# Results for crystals of space group P6_3/mmc: volume per atom and density

Using UPET with PET-MAD-S 1.6, we calculated the volume per atom and density of 9 crystals of space group P6_3/mmc. The table summarizes the values. The mean atomic mass in the table is not a result of the calculations. It follows directly from the formula.

```
crystal	volume per atom (Å³)	mean atomic mass (u)	density (g/cm³)
Al3BC3	10.08	18	3.009
V2AlC	11.84	35	4.940
Cu3Sn	14.07	77	9.129
Pt	15.46	195	20.951
YRe2	18.83	154	13.559
AlAgS2	19.70	50	4.193
NaAu2	20.39	139	11.317
GeO2	20.62	35	2.808
LaAl3	22.48	55	4.059
```

There is no clear connection between the mean atomic mass and the volume per atom of these crystals. At the upper end of the volume per atom values is LaAl3, with 22.48 Å³. At the lower end is Al3BC3, with 10.08 Å³.